**Computed density, density of states near the Fermi level and maximum zone-centre phonon frequency without LO shift in crystals that contain zirconium**

The following 10 crystals that contain zirconium are listed with their density, density of states near the Fermi level and maximum zone-centre phonon frequency without LO shift, as calculated with PBE in the program CP2K.

```json
[
  {"crystal": "ZrAl", "structure": "WC type", "density (g/cm³)": 4.9, "DOS within 0.2 eV of the Fermi level (states/eV per atom)": 1.14, "max. phonon at Γ, no LO shift (cm⁻¹)": 294.87},
  {"crystal": "ZrAl", "structure": "P4/mmm", "density (g/cm³)": 5.1, "DOS within 0.2 eV of the Fermi level (states/eV per atom)": 0.74, "max. phonon at Γ, no LO shift (cm⁻¹)": 276.11},
  {"crystal": "ZrCoP2", "structure": "P4/nmm", "density (g/cm³)": 6.1, "DOS within 0.2 eV of the Fermi level (states/eV per atom)": 0.63, "max. phonon at Γ, no LO shift (cm⁻¹)": 371.88},
  {"crystal": "ZrMoS2", "structure": "Pmm2", "density (g/cm³)": 6.4, "DOS within 0.2 eV of the Fermi level (states/eV per atom)": 0.59, "max. phonon at Γ, no LO shift (cm⁻¹)": 374.82},
  {"crystal": "LiZr2InNi", "structure": "Cmmm", "density (g/cm³)": 6.4, "DOS within 0.2 eV of the Fermi level (states/eV per atom)": 0.86, "max. phonon at Γ, no LO shift (cm⁻¹)": 473.62},
  {"crystal": "ZrNbN2", "structure": "P4/mmm", "density (g/cm³)": 7.7, "DOS within 0.2 eV of the Fermi level (states/eV per atom)": 0.45, "max. phonon at Γ, no LO shift (cm⁻¹)": 505.77},
  {"crystal": "ZrHfC2", "structure": "P4/mmm", "density (g/cm³)": 9.5, "DOS within 0.2 eV of the Fermi level (states/eV per atom)": 0.14, "max. phonon at Γ, no LO shift (cm⁻¹)": 548.68},
  {"crystal": "ZrHfCN", "structure": "P4/mmm", "density (g/cm³)": 9.9, "DOS within 0.2 eV of the Fermi level (states/eV per atom)": 0.23, "max. phonon at Γ, no LO shift (cm⁻¹)": 538.16},
  {"crystal": "ZrHfN2", "structure": "P4/mmm", "density (g/cm³)": 10.5, "DOS within 0.2 eV of the Fermi level (states/eV per atom)": 0.31, "max. phonon at Γ, no LO shift (cm⁻¹)": 511.52},
  {"crystal": "ZrIr2", "structure": "cubic Laves", "density (g/cm³)": 15.5, "DOS within 0.2 eV of the Fermi level (states/eV per atom)": 0.96, "max. phonon at Γ, no LO shift (cm⁻¹)": 247.76}
]
```

The maximum zone-centre phonon frequency without LO shift ranges from 247.76 cm⁻¹ for ZrIr2 to 548.68 cm⁻¹ for ZrHfC2. As a rule, a higher density of states near the Fermi level goes with a lower maximum zone-centre phonon frequency without LO shift, though the pattern is not strict. The trend does not hold everywhere. Compared with ZrCoP2, LiZr2InNi has a higher density of states near the Fermi level (0.86 states/eV per atom against 0.63 states/eV per atom), but its maximum zone-centre phonon frequency without LO shift is higher (473.62 cm⁻¹ against 371.88 cm⁻¹). Grouping the table shows a mean maximum zone-centre phonon frequency without LO shift of 532.79 cm⁻¹ among the 3 crystals that contain hafnium and of 363.55 cm⁻¹ among the remainder.